The table below lists the minimum direct gap and effective hole mass of 7 crystals of space group P-6m2, as calculated with revTPSS in VASP. The geometries were taken from an earlier relaxation with r2SCAN.

| crystal | minimum direct gap (eV) | hole mass (mₑ) |
|---|---|---|
| Mg4As2Se | 0.86 | 0.5 |
| NaCa4AsO3 | 1.11 | 2.4 |
| Lu2BeP2S | 1.42 | 0.4 |
| Y2BeP2S | 1.43 | 0.5 |
| KCa4AsO3 | 1.69 | 2.2 |
| RbCa4AsO3 | 1.84 | 2.1 |
| CsCa4AsO3 | 2.06 | 2.0 |

Of the crystals listed, NaCa4AsO3 has the largest effective hole mass, at 2.4 mₑ, and Lu2BeP2S the smallest, at 0.4 mₑ. No consistent connection is found between the effective hole mass and the minimum direct gap of the crystals listed. The 4 crystals that contain calcium have a mean effective hole mass of 2.2 mₑ, the others one of 0.5 mₑ.